The calculations used LDA as implemented in SIESTA. They were carried out for 8 crystals of space group Imm2 that contain sulfur. The table gives the resulting lattice parameter a and minimum direct gap.

| crystal | a (Å) | minimum direct gap (eV) |
|---|---|---|
| W3MoS8 | 3.13 | 1.520 |
| WMo3S8 | 3.13 | 1.515 |
| W3MoSe2S6 | 3.16 | 1.264 |
| Zn5TeSe3S | 4.01 | 1.120 |
| W2TeS3 | 3.22 | 0.823 |
| Cd4HgS5 | 4.08 | 0.752 |
| ZnCd2Hg2S5 | 4.03 | 0.538 |
| MgCdHg3S5 | 4.11 | 0.475 |

The lattice parameter a is almost equal for Zn5TeSe3S and ZnCd2Hg2S5, at 4.01 Å and 4.03 Å. The minimum direct gap is not. It is 1.120 eV for Zn5TeSe3S and 0.538 eV for ZnCd2Hg2S5. The table shows a tendency. A larger lattice parameter a usually comes with a smaller minimum direct gap.

Zn5TeSe3S and W2TeS3 go against this tendency. Zn5TeSe3S has the larger lattice parameter a, 4.01 Å against 3.22 Å. Yet its minimum direct gap is larger, 1.120 eV against 0.823 eV. The mean lattice parameter a is 3.16 Å for the 4 crystals that contain tungsten. For the rest it is 4.06 Å.